We calculate the cohesive energies of 7 crystals of space group P-4m2 with Hartree-Fock, using VASP 6.6.1, and collect the values in the table below. The calculations start from crystal structures relaxed with HSE06. Unlike the other values, the mean atomic mass follows from the formula and requires no calculation.

| crystal | mean atomic mass (u) | cohesive energy (eV/atom) |
|---|---|---|
| Ga2SbP | 73.0 | 1.64 |
| GeSiC2 | 31.2 | 3.91 |
| MgCdS2 | 50.2 | 2.33 |
| MgCdSe2 | 73.7 | 2.07 |
| ZnGeP2 | 50.0 | 1.60 |
| ZnSiP2 | 38.9 | 1.89 |
| GeSnC2 | 53.8 | 2.94 |

The cohesive energy is highest for GeSiC2, at 3.91 eV/atom, and lowest for ZnGeP2, at 1.60 eV/atom. Across the table, the mean atomic mass gives no clear indication of the cohesive energy. For the crystals that contain phosphorus, 3 in number, the mean cohesive energy is 1.71 eV/atom, while the remaining crystals average 2.81 eV/atom.